Films with (110) faces: density of states near the Fermi level and work function from calculations

The table below lists 6 films with (110) faces with their density of states near the Fermi level and work function. All of these values come from r2SCAN+rVV10 calculations run in the unnamed plane-wave code. These calculations use structures that were relaxed with a different method, r2SCAN.

```
crystal           crystal structure    film  DOS within 0.2 eV of the Fermi level (states/eV per atom)  work function (eV)
TiAlAg2(110)                 P4/mmm   4.2 Å                                                       0.71               4.340
Al5CoRu4(110)                P4/mmm   4.2 Å                                                       0.70               4.760
Ba2FeBiO6(110)                Fm-3m  11.7 Å                                                       0.04               4.788
Al5Ni2PtRu2(110)             P4/mmm   8.5 Å                                                       0.44               4.878
Al5Co4Ru(110)                P4/mmm   8.1 Å                                                       0.70               4.932
Ta8Co(110)                   I4/mmm   6.8 Å                                                       1.11               4.987
```

If you scan the work function column, the top value belongs to Ta8Co(110) with 4.987 eV and the bottom value to TiAlAg2(110) with 4.340 eV. The density of states near the Fermi level and the work function seem unrelated for these crystals, at least in any way the table makes clear.